We calculated the bulk modulus, formation energy and longitudinal speed of sound of 8 crystals of space group P-3m1 with MACE-MPA-0, using MACE. The results are collected in the table.

| crystal | bulk modulus (GPa) | formation energy (eV/atom) | longitudinal speed of sound (km/s) |
|---|---|---|---|
| MgHfAl2O6 | 171 | −3.09 | 6.790 |
| Y2CuAgO4 | 105 | −2.46 | 5.333 |
| CsNaI2 | 11 | −1.50 | 2.202 |
| HfWN2 | 253 | −0.72 | 5.211 |
| CsAu3Se2 | 7 | −0.49 | 1.253 |
| Cd3Se2S | 61 | −0.49 | 3.903 |
| RbAu3Se2 | 9 | −0.45 | 1.371 |
| In3Rh2 | 97 | −0.39 | 4.119 |

MgHfAl2O6 came out with the highest longitudinal speed of sound, 6.790 km/s, while CsAu3Se2 had the lowest longitudinal speed of sound, 1.253 km/s. There was a general trend in the table for the bulk modulus to be higher when the longitudinal speed of sound was higher. An exception to this was found in MgHfAl2O6 compared with HfWN2: 6.790 km/s against 5.211 km/s for the longitudinal speed of sound, which is higher for MgHfAl2O6, but 171 GPa against 253 GPa for the bulk modulus, which is lower for MgHfAl2O6. Averaged over the 3 crystals that contain selenium, the longitudinal speed of sound was 2.176 km/s. For the remaining crystals the mean was 4.731 km/s.